Crystals that contain molybdenum: density of states near the Fermi level and Fermi velocity

We report the density of states near the Fermi level and Fermi velocity of 9 crystals that contain molybdenum, calculated at the LDA level with GPAW. Geometry relaxation had been carried out with PBEsol before these calculations. Mean atomic masses follow directly from the chemical formulae and were not computed.

\begin{tabular}{lrrrr}
\hline
crystal & structure & DOS within 0.2 eV of the Fermi level (states/eV per atom) & mean Fermi velocity (×10⁵ m/s) & mean atomic mass (u) \\
\hline
WMo3 & Cmmm & 0.6 & 7.2 & 118 \\
TaNbMo2 & Heusler & 0.6 & 8.0 & 116 \\
IrMoSi & half-Heusler & 0.7 & 3.9 & 105 \\
AgMo & Cmmm & 0.7 & 5.9 & 102 \\
CoNiMo & P3m1 & 1.2 & 2.9 & 71 \\
Ni2Mo & Immm & 0.7 & 3.9 & 71 \\
MoP & rock salt & 1.2 & 3.8 & 63 \\
MoC & NiAs type & 0.4 & 3.6 & 54 \\
TiMoN2 & P3m1 & 0.4 & 2.5 & 43 \\
\hline
\end{tabular}

Across the set, Fermi velocity spans 2.5 ×10⁵ m/s (TiMoN2) to 8.0 ×10⁵ m/s (TaNbMo2). A higher mean atomic mass mostly goes with a higher Fermi velocity, though not in every case. An exception is CoNiMo, whose mean atomic mass of 71 u exceeds that of MoP (63 u), yet whose Fermi velocity (2.9 ×10⁵ m/s) is lower than that of MoP (3.8 ×10⁵ m/s).